**Summary of mean nearest-neighbour distance and work function across films that contain arsenic**

The table below gives the mean nearest-neighbour distance and work function of 10 films that contain arsenic, all calculated with PBE in CP2K.

| crystal | crystal structure | film | mean nearest-neighbour distance (Å) | work function (eV) |
|---|---|---|---|---|
| YScAs2(001) | – | 12 Å, Sc at the surface | 2.78 | 4.44 |
| CaNi2As2(100) | I4/mmm | 4.1 Å | 2.41 | 4.60 |
| Ta2WAsN2(10-10) | – | 9 Å, As at the surface | 2.16 | 4.61 |
| In5Bi3As2(100) | – | 12 Å, As at the surface | 2.92 | 4.15 |
| Bi2Sb3As5(11-20) | – | 10 Å, Bi at the surface | 2.71 | 4.23 |
| CrAs(010) | – | 7 Å, As at the surface | 2.48 | 4.61 |
| BAs(110) | zinc blende | 5.1 Å | 2.06 | 5.54 |
| NbAs(100) | I4_1md | 3.4 Å | 2.54 | 4.91 |
| TaNbAsP(010) | Imm2 | 5.1 Å | 2.52 | 4.53 |
| TaAs(110) | I4_1md | 4.9 Å | 2.61 | 4.60 |

The mean nearest-neighbour distance is largest for In5Bi3As2(100), at 2.92 Å, and smallest for BAs(110), at 2.06 Å. If you compare two crystals, the one with the larger work function usually has the smaller mean nearest-neighbour distance. The trend breaks down for NbAs(100) and CaNi2As2(100). Although NbAs(100) has the larger work function of the two (4.91 eV and 4.60 eV), its mean nearest-neighbour distance is larger than that of CaNi2As2(100) (2.54 Å and 2.41 Å).